Calculations with PET-MAD-S 1.6 in UPET yielded the maximum shift of a host atom and defect formation energy of 12 point defects in crystals that contain lead, which are listed below.

| crystal | crystal structure | defect | max. shift of a host atom (Å) | defect formation energy (eV) |
|---|---|---|---|---|
| PbS | rock salt | S interstitial, cell of 33 atoms | 0.98 | 3.1 |
| Pb2TeS | R-3m | Te-on-Pb antisite, cell of 28 atoms | 0.51 | 2.1 |
| Ag5Pb2O6 | P-31m | Ag vacancy (6-fold site), cell of 25 atoms | 0.07 | 0.5 |
| Pb3SeS2 | Immm | S vacancy, cell of 29 atoms | 0.24 | 2.9 |
| Mg3Pb2As2O2 | I4/mmm | Mg interstitial, cell of 37 atoms | 1.17 | 1.4 |
| CdPb4Te4S | R3m | Te-on-Pb antisite (site 2 of 4), cell of 30 atoms | 0.62 | 2.1 |
| Sn2Pb3SeS4 | Cm | Sn-on-Pb antisite (site 3 of 3), cell of 30 atoms | 0.25 | 0.5 |
| Pb2SeS | R-3m | S vacancy, cell of 27 atoms | 0.18 | 2.8 |
| Si3Pb2C5 | C2 | Pb interstitial, cell of 31 atoms | 2.22 | 8.5 |
| Cd4PbS5 | C2/m | S vacancy (next to 6 Cd), cell of 29 atoms | 0.56 | 3.3 |
| PbSe | rock salt | Pb-on-Se antisite, cell of 32 atoms | 0.01 | 4.0 |
| Pb4TeSe3 | Cmmm | Pb interstitial, cell of 33 atoms | 1.46 | 2.3 |

A comparison of the defect formation energy with the maximum shift of a host atom reveals no clear trend for the crystals listed.

The defects considered are in the neutral charge state. Their energies are given for atoms exchanged with the pure elements.